**Calculated distance to the site's neighbours, maximum atomic spin moment and change in volume per atom of point defects in crystals that contain zinc**

For 13 point defects in crystals that contain zinc, the distance to the site's neighbours, maximum atomic spin moment and change in volume per atom were calculated with PBEsol using the unnamed code, and the results are given below.

```json
[
  {"crystal": "MnZnS2", "crystal structure": "P4/mmm", "defect": "Fe-doped, cell of 32 atoms", "mean distance to neighbours (Å)": 2.46, "max. spin moment of an atom (μB)": 3.89, "change in volume (%)": -0.829},
  {"crystal": "V2ZnO4", "crystal structure": "I4_1/amd", "defect": "Mn-doped, cell of 28 atoms", "mean distance to neighbours (Å)": 2.03, "max. spin moment of an atom (μB)": 3.47, "change in volume (%)": 0.195},
  {"crystal": "ZnS", "crystal structure": "wurtzite", "defect": "25% Cr", "mean distance to neighbours (Å)": 2.35, "max. spin moment of an atom (μB)": 3.34, "change in volume (%)": 0.706},
  {"crystal": "ZnSnO3", "crystal structure": "R-3", "defect": "Fe-doped, cell of 40 atoms", "mean distance to neighbours (Å)": 1.96, "max. spin moment of an atom (μB)": 3.08, "change in volume (%)": -1.631},
  {"crystal": "ZnSnP2", "crystal structure": "I-42d", "defect": "W-doped, cell of 32 atoms", "mean distance to neighbours (Å)": 2.34, "max. spin moment of an atom (μB)": 0.83, "change in volume (%)": -1.232},
  {"crystal": "ZnAl2O4", "crystal structure": "spinel", "defect": "Cu-doped, cell of 56 atoms", "mean distance to neighbours (Å)": 1.95, "max. spin moment of an atom (μB)": 0.62, "change in volume (%)": -0.016},
  {"crystal": "Zn2CuAs2O8", "crystal structure": "P-1", "defect": "6.25% N", "mean distance to neighbours (Å)": 1.79, "max. spin moment of an atom (μB)": 0.62, "change in volume (%)": 0.193},
  {"crystal": "ZnMoO4", "crystal structure": "P2/c", "defect": "Cu-doped, cell of 24 atoms", "mean distance to neighbours (Å)": 2.07, "max. spin moment of an atom (μB)": 0.60, "change in volume (%)": -0.355},
  {"crystal": "Mg4ZnO5", "crystal structure": "C2/m", "defect": "Cu-doped, cell of 50 atoms", "mean distance to neighbours (Å)": 2.13, "max. spin moment of an atom (μB)": 0.59, "change in volume (%)": 0.050},
  {"crystal": "ScZnAlO4", "crystal structure": "R3m", "defect": "Cu-doped, −3% biaxial strain in the (0001) plane, cell of 28 atoms", "mean distance to neighbours (Å)": 1.95, "max. spin moment of an atom (μB)": 0.56, "change in volume (%)": 0.189},
  {"crystal": "ZnTe", "crystal structure": "zinc blende", "defect": "P-doped, cell of 32 atoms", "mean distance to neighbours (Å)": 2.76, "max. spin moment of an atom (μB)": 0.32, "change in volume (%)": 1.355},
  {"crystal": "Mg2Zn5O7", "crystal structure": "R3m", "defect": "Ag-doped, cell of 42 atoms", "mean distance to neighbours (Å)": 2.19, "max. spin moment of an atom (μB)": 0.27, "change in volume (%)": 1.226},
  {"crystal": "Zn3CdSO3", "crystal structure": "Pm", "defect": "Ag-doped, +1.5% biaxial strain in the (001) plane, cell of 32 atoms", "mean distance to neighbours (Å)": 2.33, "max. spin moment of an atom (μB)": 0.27, "change in volume (%)": 0.002}
]
```

Of all entries, P-doped ZnTe has the largest distance to the site's neighbours, at 2.76 Å, and Zn2CuAs2O8 with 6.25% N the smallest, at 1.79 Å. Within this set of crystals, the change in volume per atom cannot be inferred from the distance to the site's neighbours, since no clear connection between the two is present. W-doped ZnSnP2 and Ag-doped Zn3CdSO3 have nearly the same distance to the site's neighbours (2.34 Å and 2.33 Å), but clearly different values of the change in volume per atom (-1.232 % and 0.002 %).